Point defects in crystals that contain fluorine: maximum gap near the Fermi level, defect formation energy and maximum atomic spin moment

We calculated the maximum gap near the Fermi level, defect formation energy and maximum atomic spin moment of 9 point defects in crystals that contain fluorine with r2SCAN, using VASP 6.6.1. The results are collected in the table.

| crystal | crystal structure | defect | max. gap near the Fermi level (eV) | defect formation energy (eV) | max. spin moment of an atom (μB) |
|---|---|---|---|---|---|
| Sc3C2F | P-3m1 | Sc vacancy (6-fold site), cell of 23 atoms | 0.4 | 8.87 | 0.354 |
| K2GeF6 | P-3m1 | K vacancy, cell of 26 atoms | 7.2 | 7.88 | 0.077 |
| SrCa2F6 | I4/mmm | F vacancy (10-fold site), cell of 35 atoms | 5.8 | 6.98 | 0.041 |
| Rb3KH2F2 | I4/mmm | F vacancy, cell of 31 atoms | 2.3 | 6.38 | 0.019 |
| InBF4 | Pnma | F vacancy (site 1 of 3), cell of 23 atoms | 2.0 | 6.11 | 0.219 |
| CsRbKCrF6 | F-43m | Rb vacancy, cell of 39 atoms | 3.4 | 4.47 | 2.632 |
| BaSr3F8 | Pm-3m | H interstitial, cell of 25 atoms | 3.9 | 2.30 | 0.375 |
| AlF3 | ReO3 type | F interstitial, cell of 33 atoms | 8.1 | 1.64 | 0.732 |
| NaAuF4 | I4/mcm | F interstitial, cell of 25 atoms | 2.0 | 0.50 | 0.455 |

There was a general trend in the table for the defect formation energy to be lower when the maximum atomic spin moment was larger. The trend did not hold for the Sc vacancy in Sc3C2F and the F vacancy in Rb3KH2F2: the Sc vacancy in Sc3C2F had the larger maximum atomic spin moment (0.354 μB, against 0.019 μB for the F vacancy in Rb3KH2F2), but its defect formation energy, 8.87 eV, was higher than that of the F vacancy in Rb3KH2F2, 6.38 eV. The maximum atomic spin moment was largest for the Rb vacancy in CsRbKCrF6 (2.632 μB) and smallest for the F vacancy in Rb3KH2F2 (0.019 μB). Each defect was neutral, and atoms were exchanged with the pure elements in computing its energy.